**Computed mean nearest-neighbour distance and surface energy for a set of films with (100) faces**

Listed below are 16 films with (100) faces, each with its mean nearest-neighbour distance and surface energy as calculated with PET-OMat-S in UPET 0.3.1.

| crystal | crystal structure | film | mean nearest-neighbour distance (Å) | surface energy (J/m²) |
|---|---|---|---|---|
| AlPO4(100) | I-4 | 5.1 Å | 1.5817 | 0.541 |
| SiO2(100) | rutile | 6.4 Å | 1.7387 | 1.004 |
| Si2GeC(100) | Pmn2_1 | 6.7 Å | 1.9885 | 0.691 |
| HfVB2(100) | Pmn2_1 | 9.2 Å | 2.0346 | 2.930 |
| CoSbS(100) | Pmn2_1 | 8.9 Å | 2.2702 | 0.949 |
| VCoSi(100) | Pnma | 8.8 Å | 2.3249 | 3.045 |
| NiPdSiGe(100) | Pmn2_1 | 6.7 Å | 2.3331 | 1.191 |
| CoIrGe2(100) | P2_1 | 14.2 Å | 2.3902 | 1.315 |
| FeCo(100) | Cmmm | 4.2 Å | 2.4037 | 2.691 |
| YRh2Si2(100) | I4/mmm | 4.0 Å | 2.4570 | 1.787 |
| AlIn2SbP2(100) | Imm2 | 4.2 Å | 2.4735 | 0.429 |
| ThOs2Si2(100) | I4/mmm | 4.2 Å | 2.5200 | 2.144 |
| HfSi(100) | Pnma | 6.8 Å | 2.5637 | 2.309 |
| ZrHfSi2(100) | P2_1/c | 12.2 Å | 2.5666 | 1.911 |
| TiAl3(100) | I4/mmm | 3.9 Å | 2.6742 | 1.610 |
| Pb4Te3S(100) | C2/m | 7.3 Å | 2.9400 | 0.505 |

Across the table, the surface energy is highest for VCoSi(100) (3.045 J/m²) and lowest for AlIn2SbP2(100) (0.429 J/m²). Here the mean nearest-neighbour distance and the surface energy appear to vary independently of each other. VCoSi(100) and NiPdSiGe(100) have nearly the same mean nearest-neighbour distance (2.3249 Å and 2.3331 Å) but clearly different surface energies (3.045 J/m² and 1.191 J/m²). The 3 crystals that contain hafnium have a mean surface energy of 2.383 J/m², the others one of 1.377 J/m².